Volume per atom and density for a set of crystals of space group C2

Below are 7 crystals of space group C2. Their volume per atom and density come from TPSS calculations run in VASP. The mean atomic mass is read off the formula, so it does not depend on the calculations.

```
crystal	volume per atom (Å³)	density (g/cm³)	mean atomic mass (u)
CoCu2SnSe4	23.042	5.591	78
Al3GaRu2	13.879	7.035	59
VGaCu4Se8	22.123	5.397	72
CoCu2SnTe4	28.147	6.011	102
LuYSi2O7	12.754	5.114	39
Al3GaOs2	13.980	10.514	89
Al3GaFe2	12.643	5.743	44
```

No crystal here has a volume per atom above that of CoCu2SnTe4, which is 28.147 Å³, and none has one below that of Al3GaFe2, which is 12.643 Å³. Crystals with a larger volume per atom mostly have a higher mean atomic mass as well, though not in every case.

One case against the tendency: CoCu2SnSe4 has a volume per atom of 23.042 Å³ and Al3GaOs2 one of 13.980 Å³, but the mean atomic mass of CoCu2SnSe4 (78 u) is lower than that of Al3GaOs2 (89 u). Split by whether they contain copper, the crystals give mean volumes per atom of 24.437 Å³ (the 3 that do) and 13.314 Å³ (the rest). Whether every crystal listed here can actually be made is not something these calculations tell us. Some are known only on paper.